Using PBEsol in GPAW 26.7.0, the density and mean nearest-neighbour distance were calculated for 9 crystals of space group P2_1/m, and these values make up the table below. Unlike the other columns, the mean atomic mass was not calculated but taken from the formula of each crystal.

| crystal | mean atomic mass (u) | density (g/cm³) | mean nearest-neighbour distance (Å) |
|---|---|---|---|
| NaHO | 13.3 | 2.13 | 1.42 |
| Na3MnPCO7 | 21.5 | 2.97 | 1.70 |
| Si5Sn | 43.2 | 3.24 | 2.38 |
| RbGeCl3 | 52.9 | 2.95 | 2.53 |
| ZrTiSiGe | 60.0 | 6.05 | 2.56 |
| AgAsSeS | 73.5 | 6.30 | 2.61 |
| Hf2NiPtSi2 | 111.2 | 12.23 | 2.48 |
| Pt4Si3Ge | 117.2 | 12.74 | 2.44 |
| ZrPb2 | 168.5 | 11.43 | 3.06 |

At 12.74 g/cm³, the density of Pt4Si3Ge is the highest in the table, whereas NaHO has the lowest density, with 2.13 g/cm³. Crystals with a higher density tend to have a higher mean atomic mass as well, although this is a general tendency and not a strict rule. Na3MnPCO7 does not follow this trend, however: its density is higher than that of RbGeCl3 (2.97 g/cm³ against 2.95 g/cm³), yet its mean atomic mass, 21.5 u, is lower than the 52.9 u of RbGeCl3.